**Computed mean nearest-neighbour distance, density of states near the Fermi level, surface energy and work function for a set of films that contain nickel**

The table below lists the mean nearest-neighbour distance, density of states near the Fermi level, surface energy and work function of 8 films that contain nickel. All values were calculated with PBE in VASP 6.6.1.

<table>
<tr><th>crystal</th><th>crystal structure</th><th>film</th><th>mean nearest-neighbour distance (Å)</th><th>DOS within 0.2 eV of the Fermi level (states/eV per atom)</th><th>surface energy (J/m²)</th><th>work function (eV)</th></tr>
<tr><td>CoNiAs2(010)</td><td>Pnnm</td><td>12.5 Å</td><td>2.349</td><td>0.615</td><td>0.82</td><td>4.9</td></tr>
<tr><td>Ni2Ge(100)</td><td>Pnma</td><td>10.3 Å</td><td>2.377</td><td>0.628</td><td>1.24</td><td>4.6</td></tr>
<tr><td>Ni2RuSi6(100)</td><td>I4/mmm</td><td>5.8 Å</td><td>2.328</td><td>0.461</td><td>1.34</td><td>4.9</td></tr>
<tr><td>NiPdSi2(100)</td><td>Pmn2_1</td><td>5.1 Å</td><td>2.301</td><td>0.390</td><td>1.40</td><td>4.5</td></tr>
<tr><td>Ni3Pd(100)</td><td>Pmmn</td><td>8.4 Å</td><td>2.513</td><td>2.036</td><td>1.62</td><td>5.0</td></tr>
<tr><td>ZrNi(001)</td><td>Cmcm</td><td>8.0 Å</td><td>2.576</td><td>0.965</td><td>1.86</td><td>3.9</td></tr>
<tr><td>FeNi3(111)</td><td>Cu3Au type</td><td>8.2 Å</td><td>2.451</td><td>0.859</td><td>1.99</td><td>5.0</td></tr>
<tr><td>Ni4Pt3(100)</td><td>C2/m</td><td>5.3 Å</td><td>2.513</td><td>1.822</td><td>2.05</td><td>5.2</td></tr>
</table>

In most cases, a higher density of states near the Fermi level goes together with a larger mean nearest-neighbour distance. One exception: Ni3Pd(100) has a higher density of states near the Fermi level than ZrNi(001) (2.036 states/eV per atom against 0.965 states/eV per atom), while the mean nearest-neighbour distance of Ni3Pd(100) is smaller (2.513 Å against 2.576 Å). Of the crystals in the table, ZrNi(001) has the largest mean nearest-neighbour distance, at 2.576 Å, and NiPdSi2(100) has the smallest, at 2.301 Å.